# Calculated product of resistivity and mean free path, mean nearest-neighbour distance, density of states near the Fermi level and Drude plasma energy of crystals of the Cu3Au type

The table below lists the product of resistivity and mean free path, mean nearest-neighbour distance, density of states near the Fermi level and Drude plasma energy of 9 crystals of the Cu3Au type, all calculated with PBEsol in the unnamed plane-wave code.

```
crystal,resistivity × mean free path (×10⁻¹⁶ Ω m²),mean nearest-neighbour distance (Å),DOS within 0.2 eV of the Fermi level (states/eV per atom),Drude plasma energy (eV)
Nb3Ag,5.87,2.90,1.3,6.3
Zr3Hf,6.03,3.15,1.4,6.5
TiRh3,6.93,2.69,0.9,6.1
CuMo3,7.23,2.72,0.6,6.9
AlMo3,7.48,2.78,0.8,5.8
AgW3,8.15,2.81,0.6,6.5
Zr3Si,8.94,3.01,1.0,4.9
TaIr3,13.08,2.75,0.4,5.4
Ti3In,13.40,2.91,1.0,3.2
```

There is a general tendency for the density of states near the Fermi level to be higher in crystals whose mean nearest-neighbour distance is larger. The tendency does not hold for every pair. AgW3 has the larger mean nearest-neighbour distance (2.81 Å against 2.69 Å for TiRh3), yet its density of states near the Fermi level of 0.6 states/eV per atom is lower than that of TiRh3, at 0.9 states/eV per atom.